**On the longitudinal speed of sound, elastic constant C13 and Young's modulus of crystals of space group P-3m1**

Calculations with PET-MAD-S 1.6 in UPET 0.3.1 yield the longitudinal speed of sound, elastic constant C13 and Young's modulus of 11 crystals of space group P-3m1, which the table collects.

```
crystal,longitudinal speed of sound (km/s),C13 (GPa),Young's modulus (GPa)
CsTlCl2,2.40,13.85,18
Pb3Se2S,3.23,41.01,62
AlIn2Sb3,3.66,43.69,64
Hf2TaC3,5.83,144.94,396
Lu2ScAl9,5.58,34.82,138
AlAuSn2,3.47,52.71,61
Al2CdCu,4.63,40.40,77
Ti2NbN3,8.28,210.32,344
ScInN2,7.46,94.62,313
YGa2N3,7.05,94.50,248
BaCd2Sb2,3.26,23.99,50
```

The Young's modulus and the elastic constant C13 mostly rise together: crystals with a higher Young's modulus usually show a higher elastic constant C13. Lu2ScAl9 and AlAuSn2 depart from this pattern. The Young's modulus is higher for Lu2ScAl9 (138 GPa) than for AlAuSn2 (61 GPa), yet the elastic constant C13 of Lu2ScAl9, at 34.82 GPa, is lower than the 52.71 GPa found for AlAuSn2. The mean elastic constant C13 is 133.15 GPa for the 3 crystals that contain nitrogen and 49.43 GPa for the others.